# Densities of states near the Fermi level of crystals of space group Cmcm

In the following table, 9 crystals of space group Cmcm are compared by their densities of states near the Fermi level. These values come from calculations with revPBE in FLEUR. A separate method, PBE, was used to relax the crystal structures before these calculations were made. The mean atomic mass is included for comparison. It is found from the formula rather than from the calculations.

```
crystal,DOS within 0.2 eV of the Fermi level (states/eV per atom),mean atomic mass (u)
InCd2P,0.2,92.7
InCd2N,0.3,88.4
TiSi2,0.3,34.7
ZrCoH3,0.4,30.6
CaSi,0.4,34.1
CoSnH3,0.5,36.1
YTlGe,0.5,122.0
Ni2CuSn,0.6,74.9
CoRuH3,0.7,32.6
```

Knowing the mean atomic mass of a crystal here does not say much about its density of states near the Fermi level. For the crystals that contain hydrogen, 3 in total, the mean density of states near the Fermi level is 0.5 states/eV per atom. For the rest it is 0.4 states/eV per atom.